This memo covers 9 crystals that contain magnesium. Their longitudinal speed of sound and volume per atom come from PET-OMAD-S calculations run in UPET 0.3.1 and are given in the table that follows.

| crystal | structure | longitudinal speed of sound (km/s) | volume per atom (Å³) |
|---|---|---|---|
| MgBe7 | P-6m2 | 10.25 | 9.60 |
| MgAgN | Pnma | 5.39 | 12.98 |
| MgSiAs2 | Pna2_1 | 5.11 | 23.48 |
| MgHfP2 | R-3m | 5.08 | 18.31 |
| Mg4GeSn | P4/mmm | 4.92 | 23.46 |
| Mg3Sn | Cu3Au type | 4.85 | 21.77 |
| MgZnSe2 | P-4m2 | 4.30 | 24.22 |
| Mg3Sb2 | C2/m | 4.17 | 25.70 |
| Mg3CdTe4 | Cm | 3.48 | 33.57 |

The largest volume per atom in the table belongs to Mg3CdTe4, and the smallest volume per atom belongs to MgBe7. In most rows, a larger volume per atom is paired with a lower longitudinal speed of sound. Treat this as a tendency, not a rule. MgSiAs2 and Mg3Sn go against this tendency. The volume per atom of MgSiAs2 (23.48 Å³) is larger than that of Mg3Sn (21.77 Å³), yet its longitudinal speed of sound (5.11 km/s) is higher than the longitudinal speed of sound of Mg3Sn (4.85 km/s).